Table of elemental crystals with transverse speed of sound, bulk modulus, mean nearest-neighbour distance and Young's modulus

This table covers 9 elemental crystals. It shows the transverse speed of sound, bulk modulus, mean nearest-neighbour distance and Young's modulus of each. The values were computed with LDA, using GPAW 26.7.0.

```
crystal,transverse speed of sound (km/s),bulk modulus (GPa),mean nearest-neighbour distance (Å),Young's modulus (GPa)
Al (hcp),2.8,80.6,2.819,59.9
Se (P3_121),2.1,39.9,2.447,63.6
Mn (fcc),4.1,333.7,2.426,398.5
Fe (hcp),4.7,352.2,2.362,539.2
Ge (I4/mmm),2.7,67.1,2.427,94.5
W (bcc),2.8,336.4,2.712,413.1
C (I4/mmm),11.3,434.4,1.507,978.5
Sc (fcc),2.9,58.9,3.161,70.7
Si (R-3),5.0,88.9,2.347,159.8
```

Crystals with a higher bulk modulus mostly have a higher Young's modulus as well. This is a tendency, not a strict rule. Compare Al with Sc. The bulk modulus is higher for Al, at 80.6 GPa against 58.9 GPa. The Young's modulus of Al, 59.9 GPa, is nevertheless lower than that of Sc, 70.7 GPa. The bulk modulus ranges from 39.9 GPa to 434.4 GPa. The low end is Se. The high end is C.